Films that contain tellurium: electron affinity, ionisation energy and minimum direct gap

For 13 films that contain tellurium, the table gives the electron affinity, ionisation energy and minimum direct gap as calculated with PBE+D3(BJ). The calculations were run in CP2K 2026.2. Before these calculations, the structures had been relaxed with PBEsol.

```
crystal             crystal structure                    film  electron affinity (eV)  ionisation energy (eV)  minimum direct gap (eV)
Zn3TeSeS(11-20)                  P3m1                   4.0 Å                     2.9                    5.62                     2.77
Mg2Zn2TeSe3(11-20)                  –  8 Å, Te at the surface                     3.4                    5.73                     2.38
ZnCdHgTe3(11-20)                 P3m1                   4.5 Å                     3.1                    5.19                     2.12
Hg2TeSe(11-20)                   P3m1                   4.5 Å                     3.4                    5.20                     1.82
ZnTe(10-10)                  wurtzite                  11.1 Å                     3.4                    5.09                     1.71
LiAgTe(110)              half-Heusler                   6.9 Å                     3.5                    4.37                     1.44
ZnCd3HgTe5(010)                    Cm                   6.8 Å                     3.7                    5.08                     1.42
LaTeF(100)                     P4/nmm                  10.6 Å                     3.0                    4.25                     1.29
HgZnTe2(11-20)                    R3m                   6.7 Å                     3.9                    4.99                     1.12
InTe(010)                        C2/m                   4.5 Å                     4.3                    5.09                     0.98
Hg5Te4Se(010)                      Cm                   9.1 Å                     3.9                    4.69                     0.75
KAgTe(100)                     P4/nmm                  11.8 Å                     2.6                    3.27                     0.68
NaSbTeSe(11-20)                   R3m                   6.3 Å                     4.0                    4.60                     0.63
```

Crystals with a larger minimum direct gap mostly have a higher ionisation energy as well. Compare LiAgTe(110) and InTe(010): the minimum direct gap is larger for LiAgTe(110) (1.44 eV, against 0.98 eV), but the ionisation energy is lower (4.37 eV, against 5.09 eV). Of all the crystals here, Zn3TeSeS(11-20) has the largest minimum direct gap (2.77 eV), while NaSbTeSe(11-20) has the smallest (0.63 eV).